Computed minimum optical phonon frequency and elastic constant C11 for crystals of space group P4/mmm

Each row is one of 18 crystals of space group P4/mmm, with its minimum optical phonon frequency and elastic constant C11 as calculated with PET-OMat-S in UPET 0.3.1.

```
crystal     min. optical phonon at Γ (cm⁻¹)  C11 (GPa)
WSO6                                 −727.6      444.0
LaVN2                                −362.6      205.5
PtW2Si5                              −109.8      103.9
Sr2HfPbO6                             −88.2      271.3
TaCu6W                                −63.2      283.8
Nb5WSi4                                27.8      227.5
HgPbBi2                                34.0       48.2
GaCuS2                                 51.1      135.8
Al6NiPtRh4                             51.6      262.3
Mn3Zn2Tl                               56.5       72.5
Al2PtIr                                59.2      316.6
Hf2NiRu                                78.2      262.2
VFe5Co4                                82.0      226.6
LiCdCu6                                89.5      128.9
Al4CuRh                                91.8      182.5
RuW                                   136.1      494.3
Co7Cu                                 147.4      243.8
Mn2FeNi                               162.4      165.0
```

Sorting these crystals by minimum optical phonon frequency tells us nothing clear about their elastic constant C11. Of all the crystals here, Mn2FeNi gives the highest minimum optical phonon frequency, 162.4 cm⁻¹, and WSO6 the lowest minimum optical phonon frequency, −727.6 cm⁻¹. A negative value in this phonon table is shorthand for an imaginary frequency. Once you have one of those, you know the structure wouldn't stay in this form.